### Crystals of four elements, with volume per atom and net spin moment per atom

We calculated the volume per atom and net spin moment per atom of 6 crystals of four elements with PBE+D3(BJ), using VASP 6.6.1. The table collects the results. Unlike the other columns, the mean atomic mass is taken from the formula alone.

| crystal | volume per atom (Å³) | net moment per atom (μB) | mean atomic mass (u) |
|---|---|---|---|
| V2WMoS8 (P-6m2) | 16.89 | 0.13 | 53 |
| VBiSe2O2 (P-6m2) | 16.51 | 0.06 | 75 |
| VW3Se4S4 (P3m1) | 18.40 | 0.07 | 87 |
| Hf3V2Se8S2 (P3m1) | 21.55 | 0.14 | 89 |
| CeBiSe2Cl2 (P4mm) | 24.39 | 0.15 | 96 |
| TaReSe3S (P3m1) | 19.78 | 0.04 | 106 |

Crystals with a higher mean atomic mass mostly have a larger volume per atom too. V2WMoS8 and VBiSe2O2 are one counterexample. The mean atomic mass of VBiSe2O2 (75 u) is higher than that of V2WMoS8 (53 u), but the volume per atom of VBiSe2O2 (16.51 Å³) is smaller than that of V2WMoS8 (16.89 Å³). The volume per atom ranges from 16.51 Å³ for VBiSe2O2 up to 24.39 Å³ for CeBiSe2Cl2.